## Computed mean nearest-neighbour distance, density and formation energy across crystals that contain mercury

Below are 7 crystals that contain mercury with their mean nearest-neighbour distance, density and formation energy, as calculated in MACE with MACE-MPA-0+D3(BJ).

| crystal | structure | mean nearest-neighbour distance (Å) | density (g/cm³) | formation energy (eV/atom) |
|---|---|---|---|---|
| MgHgO2 | P3m1 | 2.0415 | 7.30 | -1.540 |
| CdHg4Se5 | I-4m2 | 2.6747 | 7.35 | -0.268 |
| AlIn3Hg2Te8 | C2 | 2.7540 | 6.20 | -0.264 |
| CdHg4Te5 | I-4m2 | 2.8391 | 7.30 | -0.147 |
| CdHg4S5 | I-4m2 | 2.5589 | 6.88 | -0.299 |
| Cd4Hg4Te3Se4S | Imm2 | 2.6716 | 6.64 | -0.312 |
| CdHg3I2Br6 | Pmm2 | 2.6935 | 5.68 | -0.768 |

Of all crystals in the table, CdHg4Te5 has the largest mean nearest-neighbour distance (2.8391 Å) and MgHgO2 the smallest mean nearest-neighbour distance (2.0415 Å). There is a rough trend that the formation energy is higher where the mean nearest-neighbour distance is larger. The trend breaks for CdHg3I2Br6 and CdHg4S5. CdHg3I2Br6 has a mean nearest-neighbour distance of 2.6935 Å and CdHg4S5 one of 2.5589 Å, yet the formation energy is -0.768 eV/atom for CdHg3I2Br6 and -0.299 eV/atom for CdHg4S5, so lower for CdHg3I2Br6. The mean nearest-neighbour distance increases steadily as we step down the group: CdHg4S5 2.5589 Å, CdHg4Se5 2.6747 Å, CdHg4Te5 2.8391 Å.